Table of lattice parameter c and volume per atom for crystals of space group I-42m

Each of the 11 crystals of space group I-42m in this table has its lattice parameter c and volume per atom given, calculated with PBE0 in VASP.

\begin{tabular}{lrr}
\hline
crystal & c (Å) & volume per atom (Å³) \\
\hline
Mg2InCuS4 & 11.1917 & 22.108 \\
Mg2ScCuS4 & 11.3671 & 21.973 \\
Mg2AlAgSe4 & 11.3481 & 25.486 \\
Mg2AlCuS4 & 10.8934 & 20.629 \\
LiMg2GaS4 & 10.7646 & 21.390 \\
In4GeSb2Se & 12.7568 & 32.219 \\
Al4GeSb2Se & 11.9454 & 26.471 \\
KMg2GaS4 & 9.0601 & 23.413 \\
Mg2GaAuS4 & 10.8300 & 21.865 \\
Cu2HgGeTe4 & 12.0176 & 28.664 \\
LiMg2AlSe4 & 11.2940 & 24.736 \\
\hline
\end{tabular}

The volume per atom ranges from 20.629 Å³ for Mg2AlCuS4 up to 32.219 Å³ for In4GeSb2Se. Crystals with a larger lattice parameter c mostly have a larger volume per atom too. Compare Mg2AlCuS4 and KMg2GaS4. The lattice parameter c of Mg2AlCuS4 is larger, 10.8934 Å against 9.0601 Å, but its volume per atom is smaller: 20.629 Å³ against 23.413 Å³. A further exception is Mg2ScCuS4 compared with LiMg2AlSe4. By lattice parameter c, Mg2ScCuS4 comes out ahead with 11.3671 Å against 11.2940 Å. Its volume per atom is nonetheless smaller, 21.973 Å³ against 24.736 Å³.

Not all of these crystals are necessarily makeable, and the calculations do not show which are. Some exist only on paper.